# Crystals of space group C222 that contain oxygen: computed lattice parameter b, density and lattice parameter a

The table lists lattice parameter b, density and lattice parameter a for 12 crystals of space group C222 that contain oxygen, calculated at the PET-OMat-S level with UPET.

\begin{tabular}{lrrr}
\hline
crystal & b (Å) & density (g/cm³) & a (Å) \\
\hline
Si2GeO6 & 9.0947 & 2.79 & 5.17 \\
Sn2CO6 & 9.1285 & 3.80 & 5.44 \\
ZrGe3O8 & 9.7028 & 5.13 & 5.39 \\
Ge2SnO6 & 9.8235 & 3.55 & 5.55 \\
HfV2MoO8 & 9.9128 & 5.52 & 5.54 \\
Ti3SnO8 & 10.1127 & 4.34 & 5.43 \\
HfTi2NbO8 & 10.1249 & 5.31 & 5.53 \\
Hf2TiVO8 & 10.1275 & 6.26 & 5.52 \\
ZrTi2NbO8 & 10.1707 & 4.34 & 5.54 \\
Hf3TiO8 & 10.3978 & 7.27 & 5.59 \\
ZrHf2TiO8 & 10.4388 & 6.33 & 5.60 \\
Zr3TiO8 & 10.5486 & 4.49 & 5.61 \\
\hline
\end{tabular}

Zr3TiO8 has the largest lattice parameter a in the table (5.61 Å), and Si2GeO6 has the smallest lattice parameter a (5.17 Å). In general, the lattice parameter b is larger where the lattice parameter a is larger. Compare Ge2SnO6 with Hf2TiVO8: the lattice parameter a is 5.55 Å against 5.52 Å, while the lattice parameter b is 9.8235 Å against 10.1275 Å, so the lattice parameter b of Ge2SnO6 is smaller despite its larger lattice parameter a. The 3 crystals that contain germanium have a mean lattice parameter a of 5.37 Å, the others one of 5.53 Å.